## Calculated mean nearest-neighbour distance and degree of spin polarisation near the Fermi level for crystals of space group I4/mmm

Here are 13 crystals of space group I4/mmm with their mean nearest-neighbour distance and degree of spin polarisation near the Fermi level. Every value comes from a PBEsol calculation in Quantum ESPRESSO 7.5.

| crystal | mean nearest-neighbour distance (Å) | degree of spin polarisation (%) |
|---|---|---|
| Hf2Nb2VN5 | 2.12 | 10 |
| Mn4Pt5 | 2.69 | 14 |
| Co2Rh2Ru | 2.53 | 21 |
| Hf2CrCN2 | 2.16 | 21 |
| Mn8Cr | 2.38 | 33 |
| Mn2TlS2 | 2.41 | 37 |
| Ni | 2.40 | 71 |
| Co4Pd | 2.44 | 71 |
| Sr2VO4 | 2.08 | 83 |
| Sr2CrO4 | 2.07 | 91 |
| MgFe2O3 | 2.09 | 95 |
| Na2CuO2 | 1.99 | 96 |
| Fe4CoO5 | 2.09 | 97 |

The degree of spin polarisation near the Fermi level spans from Hf2Nb2VN5, at 10 %, to Fe4CoO5, at 97 %. Crystals with a higher degree of spin polarisation near the Fermi level tend to have a smaller mean nearest-neighbour distance, though not in every case. The trend fails for Co4Pd and Hf2Nb2VN5. Co4Pd leads in degree of spin polarisation near the Fermi level, 71 % to 10 %, and yet its mean nearest-neighbour distance of 2.44 Å is larger than the 2.12 Å of Hf2Nb2VN5. Mn2TlS2 and Hf2CrCN2 likewise go against the tendency. Although Mn2TlS2 has a higher degree of spin polarisation near the Fermi level than Hf2CrCN2 (37 % and 21 %), the mean nearest-neighbour distance of Mn2TlS2 is larger (2.41 Å and 2.16 Å). The 5 crystals that contain oxygen have a mean degree of spin polarisation near the Fermi level of 92 %. For the others it is 35 %.